## Crystals of space group Immm that contain sulfur, calculated lattice parameter a and formation energy

Below are the calculated lattice parameter a and formation energy of 6 crystals of space group Immm that contain sulfur. All values were obtained with LDA in VASP 6.6.1.

| crystal | a (Å) | formation energy (eV/atom) |
|---|---|---|
| Zr2HfS6 | 4.345 | -1.444 |
| K2PtS2 | 3.583 | -1.072 |
| Ga4Te3S3 | 3.726 | -0.226 |
| Bi4Te3S3 | 4.051 | -0.069 |
| Sb4Te3S3 | 3.802 | 0.005 |
| As4Te3S3 | 4.085 | 0.096 |

Sorting by the lattice parameter a does not bring the formation energy into any recognizable order. Down one group of the periodic table, the series As4Te3S3 0.096 eV/atom, Sb4Te3S3 0.005 eV/atom, Bi4Te3S3 -0.069 eV/atom shows a formation energy that falls step by step. As4Te3S3 shows the highest formation energy, 0.096 eV/atom, while Zr2HfS6 shows the lowest formation energy, -1.444 eV/atom.